# Calculated change in volume per atom and distance to the site's neighbours for point defects in crystals that contain silicon

The table lists 7 point defects in crystals that contain silicon together with their change in volume per atom and distance to the site's neighbours, as calculated with PBE in VASP 6.6.1.

```json
[
  {"crystal": "TiSi2", "crystal structure": "Cmcm", "defect": "12.5% Ge", "change in volume (%)": 1.8, "mean distance to neighbours (Å)": 2.62},
  {"crystal": "NiSi", "crystal structure": "P2_13", "defect": "25% In", "change in volume (%)": 11.0, "mean distance to neighbours (Å)": 2.61},
  {"crystal": "Co8Si7Ge", "crystal structure": "R3", "defect": "12.5% Ru", "change in volume (%)": 3.1, "mean distance to neighbours (Å)": 2.61},
  {"crystal": "Si4Ge3Sn3", "crystal structure": "Imm2", "defect": "12.5% Ga", "change in volume (%)": 0.7, "mean distance to neighbours (Å)": 2.57},
  {"crystal": "TaSiC2", "crystal structure": "P6_3mc", "defect": "P-doped, cell of 32 atoms", "change in volume (%)": 2.9, "mean distance to neighbours (Å)": 2.27},
  {"crystal": "Si5Ge2", "crystal structure": "Imma", "defect": "25% C", "change in volume (%)": -8.3, "mean distance to neighbours (Å)": 2.09},
  {"crystal": "SiGe3O8", "crystal structure": "Cmmm", "defect": "Al-doped, cell of 24 atoms", "change in volume (%)": -0.5, "mean distance to neighbours (Å)": 1.91}
]
```

Where the change in volume per atom is larger, the distance to the site's neighbours is usually larger too. A case that breaks the pattern is NiSi with 25% In next to TiSi2 with 12.5% Ge. Its change in volume per atom is larger, 11.0 % compared with 1.8 %, and still its distance to the site's neighbours is smaller, 2.61 Å compared with 2.62 Å. At the top end of the distance to the site's neighbours column is TiSi2 with 12.5% Ge (2.62 Å), and at the bottom end is Al-doped SiGe3O8 (1.91 Å).